This table covers maximum atomic spin moment and maximum gap near the Fermi level for 8 point defects in crystals that contain yttrium. The numbers come from calculations. They were run in VASP with r2SCAN. Before these calculations, the structures were relaxed. The method for that step was PBE.

| crystal | crystal structure | defect | max. spin moment of an atom (μB) | max. gap near the Fermi level (eV) |
|---|---|---|---|---|
| NaYF4 | R-3m | Ti-doped, cell of 24 atoms | 0.94 | 4.30 |
| LuYO3 | P3m1 | 16.7% Zr | 0.60 | 3.30 |
| YTaO4 | P2/c | H interstitial, cell of 25 atoms | 0.48 | 3.76 |
| YAlInN3 | P3m1 | Al vacancy, cell of 23 atoms | 0.43 | 1.07 |
| Y2TaNbO8 | P2 | Ta interstitial, cell of 25 atoms | 0.37 | 2.52 |
| YAl3N4 | P3m1 | C-doped, cell of 32 atoms | 0.31 | 1.52 |
| LaYScAlO6 | R3 | Ba-doped, cell of 40 atoms | 0.10 | 5.00 |
| Y2O3 | Ia-3 | Mg-doped, cell of 40 atoms | 0.07 | 4.47 |

There is no clear trend between the maximum gap near the Fermi level and the maximum atomic spin moment. High and low values are mixed. Averages help here. The 5 crystals that contain oxygen reach a mean maximum gap near the Fermi level of 3.81 eV. The rest give a mean of 2.30 eV. Ba-doped LaYScAlO6 has the largest maximum gap near the Fermi level in the table, at 5.00 eV. The Al vacancy in YAlInN3 has the smallest, at 1.07 eV.